## Band gaps across a set of crystals that contain gallium

Using VASP 6.6.1 with HSE03, the band gaps were calculated for 9 crystals that contain gallium, and the results are collected in the table below. The crystal structures used here had been relaxed beforehand with a different method, PBEsol. Unlike the other columns, the mean atomic mass was not calculated in the runs but simply worked out from the formula.

```json
[
  {"crystal": "Al2GaInTe4", "structure": "I222", "mean atomic mass (u)": 93.61, "band gap (eV)": 0.000},
  {"crystal": "Al2Ga5SbAs6", "structure": "R3m", "mean atomic mass (u)": 69.56, "band gap (eV)": 0.433},
  {"crystal": "GaIn2N3", "structure": "P-3m1", "mean atomic mass (u)": 56.90, "band gap (eV)": 1.329},
  {"crystal": "Ti2GaTlS6", "structure": "Pmm2", "mean atomic mass (u)": 56.22, "band gap (eV)": 0.783},
  {"crystal": "AlGaAg2S4", "structure": "Aem2", "mean atomic mass (u)": 55.09, "band gap (eV)": 1.302},
  {"crystal": "GaCuO2", "structure": "P6_3/mmc", "mean atomic mass (u)": 41.32, "band gap (eV)": 2.169},
  {"crystal": "Ga2BP3", "structure": "P3m1", "mean atomic mass (u)": 40.53, "band gap (eV)": 1.357},
  {"crystal": "Al3GaAsP3", "structure": "Amm2", "mean atomic mass (u)": 39.81, "band gap (eV)": 1.771},
  {"crystal": "Sc2GaN3", "structure": "P-6m2", "mean atomic mass (u)": 33.61, "band gap (eV)": 1.760}
]
```

In most cases, a crystal with a higher mean atomic mass has a smaller band gap. GaCuO2 departs from this tendency: its mean atomic mass is higher than that of Sc2GaN3 (41.32 u against 33.61 u), yet its band gap is larger (2.169 eV against 1.760 eV). Among these crystals, the band gap is largest for GaCuO2 (2.169 eV) and smallest for Al2GaInTe4 (0.000 eV).